## Calculated minimum optical phonon frequency, formation energy and lattice thermal conductivity at 300 K of crystals of space group C2/c

This table reports calculated minimum optical phonon frequency, formation energy and lattice thermal conductivity at 300 K for 7 crystals of space group C2/c. The calculations were made with r2SCAN in the unnamed plane-wave code.

| crystal | min. optical phonon at Γ (cm⁻¹) | formation energy (eV/atom) | lattice thermal conductivity at 300 K (W/(m K)) |
|---|---|---|---|
| LaBiO4 | 92.54 | -2.156 | 4.53 |
| LuBiO4 | 83.86 | -2.180 | 3.65 |
| YBiO4 | 96.52 | -2.209 | 4.00 |
| ScTaO4 | 105.82 | -3.435 | 4.26 |
| LaTaO4 | 99.23 | -3.517 | 3.82 |
| LuTaO4 | 103.01 | -3.525 | 5.61 |
| YTaO4 | 114.45 | -3.564 | 5.46 |

Crystals with a higher minimum optical phonon frequency mostly have a lower formation energy. LaBiO4 does not fit this tendency: its minimum optical phonon frequency is higher than that of LuBiO4 (92.54 cm⁻¹ against 83.86 cm⁻¹), yet its formation energy is higher (-2.156 eV/atom against -2.180 eV/atom). For ScTaO4 -3.435 eV/atom, YTaO4 -3.564 eV/atom, LaTaO4 -3.517 eV/atom, which varies only one element down a group of the periodic table, the formation energy changes direction along the way. Averaged over the 4 crystals that contain tantalum, the formation energy is -3.510 eV/atom. For the rest of the table, the mean is -2.182 eV/atom.